Calculated change in volume per atom and distance to the site's neighbours of point defects in crystals that contain silver

This table covers 10 point defects in crystals that contain silver. Their change in volume per atom and distance to the site's neighbours were calculated with PET-MAD-S 1.6 using UPET.

| crystal | crystal structure | defect | change in volume (%) | mean distance to neighbours (Å) |
|---|---|---|---|---|
| Ag5Pb2O6 | P-31m | 16.7% As | -2.87 | 1.89 |
| AlCu2Ag2 | R3m | 14.3% Si | -0.37 | 2.72 |
| ScAg2 | I4/mmm | 11.1% Hf | -0.21 | 2.92 |
| AlAg | P2/m | Au-doped, cell of 32 atoms | 0.13 | 2.89 |
| GaAgSe2 | I-42d | Ge-doped, cell of 32 atoms | 0.48 | 2.42 |
| Ag2Pt3 | C2/m | 12.5% Cd | 0.59 | 2.85 |
| Cu3Ag3Sn2 | Pmm2 | Cd-doped, −0.75% biaxial strain in the (100) plane, cell of 32 atoms | 0.61 | 2.87 |
| AgBiSe2 | R-3m | 7.14% Sb | 0.81 | 2.97 |
| SrAg4BiSb | R3m | Hg-doped, cell of 28 atoms | 1.00 | 3.22 |
| CaAgGe | P-62m | 11.1% In | 1.07 | 3.15 |

In most cases, a crystal whose change in volume per atom is larger also has a larger distance to the site's neighbours. Ag2Pt3 with 12.5% Cd runs against this tendency: its change in volume per atom of 0.59 % is larger than that of ScAg2 with 11.1% Hf (-0.21 %), yet its distance to the site's neighbours, 2.85 Å, is smaller than the 2.92 Å of ScAg2 with 11.1% Hf. Of the crystals listed, CaAgGe with 11.1% In has the largest change in volume per atom, 1.07 %, and Ag5Pb2O6 with 16.7% As the smallest, -2.87 %.